Using PET-OMAD-S calculations run in UPET, the volume per atom and Debye temperature were determined for 6 crystals of space group F-43m that contain germanium. The results are shown below.

| crystal | volume per atom (Å³) | elastic Debye temperature (K) |
|---|---|---|
| Si7GeC8 | 10.53 | 1026.5 |
| ZrSi4GeN8 | 9.45 | 773.9 |
| GeSn5N8 | 12.64 | 544.1 |
| Hf5GeN8 | 12.49 | 445.7 |
| Li2CuGe | 12.69 | 405.2 |
| Li2ZnGe | 14.00 | 368.1 |

Of the crystals listed, Li2ZnGe has the largest volume per atom (14.00 Å³), while the smallest volume per atom belongs to ZrSi4GeN8 (9.45 Å³). Sorting the crystals by Debye temperature reveals a general tendency for the volume per atom to be smaller where the Debye temperature is higher. The trend does not hold for every pair. For Si7GeC8 the Debye temperature is 1026.5 K, higher than the 773.9 K of ZrSi4GeN8, but the volume per atom of Si7GeC8 is 10.53 Å³, which is larger than the 9.45 Å³ found for ZrSi4GeN8.